**Calculated formation energy and minimum direct gap of crystals of space group Cm**

The following table covers 7 crystals of space group Cm. The formation energy and minimum direct gap given there were calculated in GPAW with r2SCAN+D3(BJ). The column for mean atomic mass requires no calculation, since it follows from the formula.

<table>
<tr><th>crystal</th><th>formation energy (eV/atom)</th><th>mean atomic mass (u)</th><th>minimum direct gap (eV)</th></tr>
<tr><td>In8Te2Se3S3</td><td>−0.63</td><td>94</td><td>0.8</td></tr>
<tr><td>Al8Se5S3</td><td>−0.90</td><td>44</td><td>1.8</td></tr>
<tr><td>Ga5InS6</td><td>−0.81</td><td>55</td><td>2.0</td></tr>
<tr><td>Hf4Se3S5</td><td>−1.77</td><td>93</td><td>1.1</td></tr>
<tr><td>In4Bi2Te8Se</td><td>−0.36</td><td>132</td><td>0.4</td></tr>
<tr><td>W2TeSe2S</td><td>−0.57</td><td>114</td><td>1.4</td></tr>
<tr><td>BiSb3Te3Se3</td><td>−0.23</td><td>119</td><td>0.2</td></tr>
</table>

The formation energy is highest for BiSb3Te3Se3 and lowest for Hf4Se3S5, at −0.23 eV/atom and −1.77 eV/atom. There is a general tendency for the mean atomic mass to be higher where the formation energy is higher. An exception can be seen in Al8Se5S3, whose formation energy (−0.90 eV/atom) is higher than that of Hf4Se3S5 (−1.77 eV/atom), while its mean atomic mass (44 u) is lower than that of Hf4Se3S5 (93 u). Averaged over the 4 crystals that contain tellurium, the formation energy is −0.45 eV/atom. For the remaining crystals it is −1.16 eV/atom.